Effective electron mass and minimum direct gap for a set of crystals of three elements

Below are effective electron mass and minimum direct gap of 15 crystals of three elements. They come from r2SCAN+D3(BJ) calculations run in GPAW 26.7.0. The mean atomic mass is not a result of the calculations. It follows from the formula.

```json
[
  {"crystal": "MgCd2Cl6", "structure": "P-31m", "mean atomic mass (u)": 51, "electron mass (mₑ)": 0.415, "minimum direct gap (eV)": 4.6},
  {"crystal": "Al3B5N8", "structure": "Amm2", "mean atomic mass (u)": 15, "electron mass (mₑ)": 0.523, "minimum direct gap (eV)": 3.1},
  {"crystal": "Al2SeS", "structure": "R3m", "mean atomic mass (u)": 41, "electron mass (mₑ)": 0.500, "minimum direct gap (eV)": 2.9},
  {"crystal": "Ga2HgS4", "structure": "I-4", "mean atomic mass (u)": 67, "electron mass (mₑ)": 0.213, "minimum direct gap (eV)": 2.1},
  {"crystal": "HfPtS4", "structure": "P3m1", "mean atomic mass (u)": 84, "electron mass (mₑ)": 0.595, "minimum direct gap (eV)": 1.7},
  {"crystal": "AlGaTe2", "structure": "P3m1", "mean atomic mass (u)": 88, "electron mass (mₑ)": 0.363, "minimum direct gap (eV)": 1.5},
  {"crystal": "MgSn5O6", "structure": "Cm", "mean atomic mass (u)": 59, "electron mass (mₑ)": 0.329, "minimum direct gap (eV)": 1.5},
  {"crystal": "CaZn2P2", "structure": "P-3m1", "mean atomic mass (u)": 47, "electron mass (mₑ)": 0.334, "minimum direct gap (eV)": 1.5},
  {"crystal": "LiZnAs", "structure": "half-Heusler", "mean atomic mass (u)": 49, "electron mass (mₑ)": 0.094, "minimum direct gap (eV)": 1.3},
  {"crystal": "Zn2PI", "structure": "P3m1", "mean atomic mass (u)": 72, "electron mass (mₑ)": 0.222, "minimum direct gap (eV)": 1.3},
  {"crystal": "Mo2Se3S", "structure": "P3m1", "mean atomic mass (u)": 77, "electron mass (mₑ)": 0.710, "minimum direct gap (eV)": 1.2},
  {"crystal": "ZrPtS4", "structure": "P2/m", "mean atomic mass (u)": 69, "electron mass (mₑ)": 0.449, "minimum direct gap (eV)": 1.1},
  {"crystal": "ZrSeS", "structure": "C2/m", "mean atomic mass (u)": 67, "electron mass (mₑ)": 0.629, "minimum direct gap (eV)": 1.0},
  {"crystal": "In4Se3S", "structure": "Pm", "mean atomic mass (u)": 91, "electron mass (mₑ)": 0.131, "minimum direct gap (eV)": 0.9},
  {"crystal": "Mg2AsBr", "structure": "R3m", "mean atomic mass (u)": 51, "electron mass (mₑ)": 0.193, "minimum direct gap (eV)": 0.5}
]
```

The largest effective electron mass belongs to Mo2Se3S. The smallest belongs to LiZnAs. The minimum direct gap and the effective electron mass show no clear relation in this table.